The following table gives the density and band gap of 9 crystals that contain oxygen. The values are results of rVV10 calculations carried out in Quantum ESPRESSO 7.5. The mean atomic mass is not a calculated result. It follows directly from the chemical formula.

```
crystal,structure,mean atomic mass (u),density (g/cm³),band gap (eV)
CdO,rock salt,64.2,7.764,0.000
AuO2,Fd-3m,76.3,7.541,0.000
ZnWO4,C2/c,52.2,7.064,2.973
WO3,ReO3 type,58.0,6.761,0.634
LiTaO3,P4/mbm,47.2,6.721,2.434
GeSnO4,Cmmm,42.6,6.271,0.408
ZrO2,fluorite,41.1,5.999,3.257
SiO2,Pa-3,20.0,4.352,3.921
CaCdC2O6,R-3,27.3,3.735,3.306
```

Sorting the table by band gap shows the mean atomic mass decreasing for the most part. ZnWO4 and GeSnO4 do not fit the pattern. With 2.973 eV, ZnWO4 has a larger band gap than GeSnO4 with 0.408 eV, yet the mean atomic mass of ZnWO4 (52.2 u) is higher than that of GeSnO4 (42.6 u).